**Point defects in crystals that contain selenium and their change in volume per atom and distance to the site's neighbours**

The table below covers 15 point defects in crystals that contain selenium. The change in volume per atom and distance to the site's neighbours in it were calculated with r2SCAN+D3(BJ), using GPAW 26.7.0.

| crystal | crystal structure | defect | change in volume (%) | mean distance to neighbours (Å) |
|---|---|---|---|---|
| Ga4In2Se3S3 | Cm | 25% Si | -0.39 | 2.3577 |
| NbMoSe4 | P-6m2 | 25% Bi | 4.70 | 2.9683 |
| GaSe | P-6m2 | 25% Ge | 3.31 | 2.4938 |
| HfSe2 | CdI2 type | I-doped, cell of 27 atoms | 1.72 | 2.9599 |
| Ga3InTe2Se2 | P3m1 | As-doped, cell of 32 atoms | -1.11 | 2.4587 |
| GaInSe2 | P6_3mc | 25% P, −1.5% biaxial strain in the (0001) plane | -3.77 | 2.3010 |
| Al2TeSe | P6_3mc | As-doped, cell of 32 atoms | -1.16 | 2.4379 |
| BaGa4Se7 | Pc | I-doped, cell of 24 atoms | 4.25 | 2.8178 |
| TaMoSe2S2 | P-6m2 | P-doped, cell of 24 atoms | 0.15 | 2.4474 |
| Pt2SnSe6 | P-3m1 | 25% In | 1.18 | 2.7175 |
| Mo2Se3S | P3m1 | 16.7% As | -0.89 | 2.5394 |
| HfSeS | P-3m1 | I-doped, cell of 24 atoms | 3.09 | 2.9444 |
| ZrSn3Se8 | P-3m1 | 12.5% I | 7.17 | 3.0627 |
| Sn2SeS3 | P3m1 | As-doped, cell of 24 atoms | -0.10 | 2.7056 |
| TiSnSeS3 | P3m1 | Sb-doped, cell of 24 atoms | 1.63 | 2.8745 |

A crystal with a larger distance to the site's neighbours here usually also has a larger change in volume per atom, though it isn't a strict rule. If you compare I-doped HfSe2 with I-doped BaGa4Se7, it goes against the trend. I-doped HfSe2 has the larger distance to the site's neighbours (2.9599 Å against 2.8178 Å), and still its change in volume per atom (1.72 %) is smaller than that of I-doped BaGa4Se7 (4.25 %). Take the 3 crystals that contain indium. Their mean change in volume per atom is -1.76 %. For the remaining crystals it's 2.09 %. For change in volume per atom, the two ends are ZrSn3Se8 with 12.5% I at 7.17 % and GaInSe2 with 25% P at -3.77 %.